**Computed formation energy, net spin moment per atom and volume per atom of crystals that contain antimony**

For 10 crystals that contain antimony, formation energy, net spin moment per atom and volume per atom were calculated with PBE+U in VASP 6.6.1 and are given in the table. Mean atomic masses were taken from the formulas and were not a result of the calculations.

| crystal | structure | mean atomic mass (u) | formation energy (eV/atom) | net moment per atom (μB) | volume per atom (Å³) |
|---|---|---|---|---|---|
| BaV2Sb2O7 | R32 | 49.6 | −2.290 | 0.000 | 19.7 |
| V7SbO12 | C2/m | 33.5 | −2.255 | 0.700 | 11.0 |
| Mn2Bi3Sb3O14 | R-3m | 60.3 | −1.911 | 0.000 | 13.5 |
| Mn5Cr2SbO12 | C2/m | 34.6 | −1.982 | 1.300 | 10.7 |
| TiCoSbO6 | P4_2nm | 36.1 | −2.224 | 0.000 | 11.0 |
| KCoSbO4 | R-3 | 40.5 | −1.726 | 0.429 | 17.3 |
| Eu3Au3Sb4 | I-43d | 153.4 | −0.698 | 0.000 | 27.5 |
| Ni3Sb4O6F6 | I-43m | 46.0 | −2.047 | 0.105 | 14.5 |
| Ni2SbO5 | I4_1/amd | 39.9 | −1.256 | 0.375 | 13.3 |
| MnSb2O4 | P4_2/mbc | 51.8 | −1.853 | 0.000 | 17.3 |

In most pairs of crystals, the one with the larger net spin moment per atom had the lower mean atomic mass. Ni3Sb4O6F6 and TiCoSbO6 did not fit the tendency. Ni3Sb4O6F6 had the larger net spin moment per atom, 0.105 μB against 0.000 μB, and still the higher mean atomic mass, 46.0 u against 36.1 u.